# Calculated basal-plane lattice thermal conductivity at 300 K, Poisson's ratio, heat capacity at 300 K and elastic constant C12 for crystals of space group P6_3/mmc

We look at 6 crystals of space group P6_3/mmc. Their basal-plane lattice thermal conductivity at 300 K, Poisson's ratio, heat capacity at 300 K and elastic constant C12 were calculated with PET-OMAD-S. The code was UPET.

```
crystal,basal-plane lattice thermal conductivity at 300 K (W/(m K)),Poisson's ratio,isobaric heat capacity at 300 K (J/(K·mol of atoms)),C12 (GPa)
GaAgO2,19,0.36,20.27,84.98
AlAgO2,42,0.33,18.68,83.04
AlCuO2,46,0.31,17.99,80.44
Si,96,0.26,20.15,57.96
YCuO2,16,0.31,20.32,57.75
Sn,7,0.32,24.22,30.57
```

The highest basal-plane lattice thermal conductivity at 300 K in the table belongs to Si. The lowest belongs to Sn. Sort the crystals by basal-plane lattice thermal conductivity at 300 K. The heat capacity at 300 K then mostly falls along the list. So a higher basal-plane lattice thermal conductivity at 300 K tends to go with a lower heat capacity at 300 K. Compare Si with AlAgO2. Si has the higher basal-plane lattice thermal conductivity at 300 K: 96 W/(m K) against 42 W/(m K). Its heat capacity at 300 K is higher, though: 20.15 J/(K·mol of atoms) against 18.68 J/(K·mol of atoms).